## Mean nearest-neighbour distance and density across crystals that contain sulfur

We calculated the mean nearest-neighbour distance and density of 19 crystals that contain sulfur. The method was SevenNet-l3i5, and the runs were done in SevenNet 0.13.0.

```
crystal,structure,mean nearest-neighbour distance (Å),density (g/cm³)
Mg2SO4,P2/c,1.6510,2.18
Li4SO,P4/mmm,2.2016,1.78
Na2Ta2S3O3,R3,2.2233,5.50
MnCoS,P-43m,2.2701,6.20
ZnAg2SiS4,Pmn2_1,2.2705,4.24
Cu4BiAs3S4,Pm,2.3186,5.40
Cu3Se2S,P3m1,2.3335,5.55
LiFeS2,P-3m1,2.3678,3.69
MnZnS2,P3m1,2.3853,3.60
Mg3Zn2Se2S3,R3m,2.4284,3.25
OsSbS,P2_1/c,2.4491,10.02
NaLiMn2S4,Pmm2,2.4597,3.13
AlInS3,R32,2.4774,3.91
Li2S,P6_3/mmc,2.4867,1.78
MgCd2Hg3S6,P3m1,2.5564,5.52
Na4Mg2SeS3,Amm2,2.6724,2.00
Na4SeS,Amm2,2.8118,2.52
GeSn4Te3S2,I4mm,2.8389,5.67
BaS,NiAs type,3.2211,4.22
```

BaS has the largest mean nearest-neighbour distance here, 3.2211 Å. Mg2SO4 has the smallest, 1.6510 Å. Sorting by density does not sort the mean nearest-neighbour distance. The two look unrelated in this set of crystals.